This table holds calculated Drude plasma energy and volume per atom for 13 crystals of two elements. The calculations used PBEsol and were run in the unnamed code.

```
crystal	structure	Drude plasma energy (eV)	volume per atom (Å³)
Li3In2	R-3m	5.428	18.42
VGa2	P6/mmm	3.796	14.11
ZrF2	I4/mmm	3.585	12.39
InTe	rock salt	6.888	29.18
PtRh2	Immm	8.906	14.00
Ti2O	CdI2 type	3.628	11.89
Ti2Ag	I4/mmm	3.994	16.60
Au5Pd	R32	7.590	16.58
TiCu	CsCl type	4.224	14.05
OsC2	Pmmn	5.165	10.75
TiAg	I4_1/amd	3.918	16.59
TiW3	Cmmm	6.564	15.66
Ga2Cu3	R-3m	7.415	12.83
```

Of all crystals listed, PtRh2 has the highest Drude plasma energy (8.906 eV) and ZrF2 the lowest (3.585 eV). No clear link between the Drude plasma energy and the volume per atom is seen here. The 5 crystals that contain titanium have a mean Drude plasma energy of 4.466 eV. The others have a mean of 6.097 eV.